Each of the 7 single layers in the table has been treated with LDA in GPAW, and the band gap and effective electron mass given there are the results of these calculations. Before these calculations, all structures were relaxed with r2SCAN+rVV10.

```
crystal     band gap (eV)  electron mass (mₑ)
BN                    4.5                0.81
SnPS3                 1.6                0.81
CdH2O2                2.2                0.43
WTe2                  1.1                0.30
Sb4Te3Se3             0.3                0.11
GeSnSb4Te8            0.5                0.10
SnPbTe2               0.9                0.10
```

The 4 crystals that contain tellurium have a mean effective electron mass of 0.15 mₑ, compared with 0.68 mₑ for the rest. Crystals with a larger band gap tend to have a larger effective electron mass as well. Counter to this trend, the band gap of SnPbTe2 (0.9 eV) is larger than that of Sb4Te3Se3 (0.3 eV), and yet the effective electron mass of SnPbTe2 (0.10 mₑ) is smaller than that of Sb4Te3Se3 (0.11 mₑ).